# Surface energy and mean nearest-neighbour distance, calculated for films with (11-20) faces

The table gives surface energy and mean nearest-neighbour distance for 10 films with (11-20) faces, calculated with PET-OMAD-S in UPET 0.3.1.

| crystal | crystal structure | film | surface energy (J/m²) | mean nearest-neighbour distance (Å) |
|---|---|---|---|---|
| AlBN2(11-20) | P3m1 | 4.3 Å | 1.49 | 1.57 |
| MoB2(11-20) | P6/mmm | 4.5 Å | 2.49 | 1.92 |
| Si4GeC(11-20) | P3m1 | 7.2 Å | 0.94 | 2.14 |
| ScInN2(11-20) | R-3m | 8.2 Å | 2.17 | 2.17 |
| InCuSeS(11-20) | P3m1 | 8.0 Å | 0.29 | 2.36 |
| In3SbPN(11-20) | P3m1 | 8.1 Å | 0.30 | 2.38 |
| InTlS2(11-20) | P6_3/mmc | 3.8 Å | 0.22 | 2.65 |
| InAlSb2(11-20) | R3m | 9.1 Å | 0.48 | 2.70 |
| GaIn2Te2Se(11-20) | P3m1 | 8.4 Å | 0.25 | 2.74 |
| GePb(11-20) | P3m1 | 3.9 Å | 0.46 | 2.77 |

Where the surface energy is higher, the mean nearest-neighbour distance is mostly smaller. An exception is InAlSb2(11-20). Its surface energy, 0.48 J/m², is higher than that of InCuSeS(11-20), 0.29 J/m², but its mean nearest-neighbour distance, 2.70 Å, is larger than the 2.36 Å of InCuSeS(11-20). The tendency likewise fails for GePb(11-20) against InTlS2(11-20): a higher surface energy (0.46 J/m² against 0.22 J/m²) goes with a larger mean nearest-neighbour distance (2.77 Å against 2.65 Å). At the ends of the surface energy range stand InTlS2(11-20), with 0.22 J/m², and MoB2(11-20), with 2.49 J/m².